We calculated the mean nearest-neighbour distance, density and formation energy of 9 crystals of space group I4mm with PBEsol, using VASP, and collected the results in the table.

| crystal | mean nearest-neighbour distance (Å) | density (g/cm³) | formation energy (eV/atom) |
|---|---|---|---|
| Cs2GeI5Br | 2.969 | 4.9 | -1.0540 |
| Ba4Pd8Sb4PN3 | 2.487 | 7.7 | -0.3106 |
| Cs2PbI5Br | 3.160 | 5.2 | -1.0714 |
| CsPtGe3 | 2.746 | 8.2 | -0.2030 |
| Ba4TiSn3S12 | 2.541 | 4.3 | -1.2011 |
| ZrHf3Si4S4 | 2.573 | 7.4 | -1.2753 |
| VW2Si3Ge3 | 2.592 | 9.6 | -0.2649 |
| Cs2SnI5Br | 3.078 | 4.8 | -1.1722 |
| LaScGaN3 | 2.114 | 6.1 | -1.0469 |

Where the density is higher, the formation energy is usually higher too. Not every pair follows this. For ZrHf3Si4S4 and Cs2GeI5Br the density is 7.4 g/cm³ and 4.9 g/cm³, and the formation energy is -1.2753 eV/atom and -1.0540 eV/atom, so ZrHf3Si4S4 has the higher density but the lower formation energy. Not every group series is steady: Cs2GeI5Br 4.9 g/cm³, Cs2SnI5Br 4.8 g/cm³, Cs2PbI5Br 5.2 g/cm³. Here the density neither rises nor falls all the way.